Films that contain platinum, calculated surface energy and work function

For 13 films that contain platinum, the surface energy and work function were calculated with PBEsol. The calculations were run in VASP 6.6.1, and the results are collected in the table.

```
crystal	crystal structure	film	surface energy (J/m²)	work function (eV)
NiPtW(010)	Imm2	3.8 Å	3.21	5.335
Pt4Os(10-11)	R-3m	7.1 Å	2.33	5.640
TaPt3(100)	Pmmn	9.1 Å	2.16	5.144
AuPt(11-20)	WC type	8.3 Å	1.68	5.286
Zr2ZnPt(110)	P4mm	7.1 Å	1.62	4.090
AuPt3(001)	C2/c	9.1 Å	1.59	5.715
PdPt5Ge3(010)	Amm2	17.6 Å	1.58	5.144
CdPt3(111)	Cu3Au type	4.6 Å	1.54	5.145
Al2Pt(110)	antifluorite	12.5 Å	1.51	4.608
NiPtSiGe(010)	P2_1/m	3.5 Å	1.32	4.525
YPtSb(110)	half-Heusler	13.9 Å	1.32	3.631
BaPtSi(001)	P2_13	9.9 Å	1.11	3.062
Li2GaPt(110)	F-43m	4.2 Å	0.91	3.509
```

The largest work function in the table is found for AuPt3(001) (5.715 eV), the smallest for BaPtSi(001) (3.062 eV). A tendency can be seen for the work function to be larger in crystals whose surface energy is higher. An exception is found for TaPt3(100) and AuPt3(001): the surface energy of TaPt3(100) is higher (2.16 J/m² against 1.59 J/m²), yet its work function is smaller (5.144 eV against 5.715 eV). Although the surface energy is nearly the same for Zr2ZnPt(110) (1.62 J/m²) and AuPt3(001) (1.59 J/m²), their work function is not: 4.090 eV for Zr2ZnPt(110), 5.715 eV for AuPt3(001).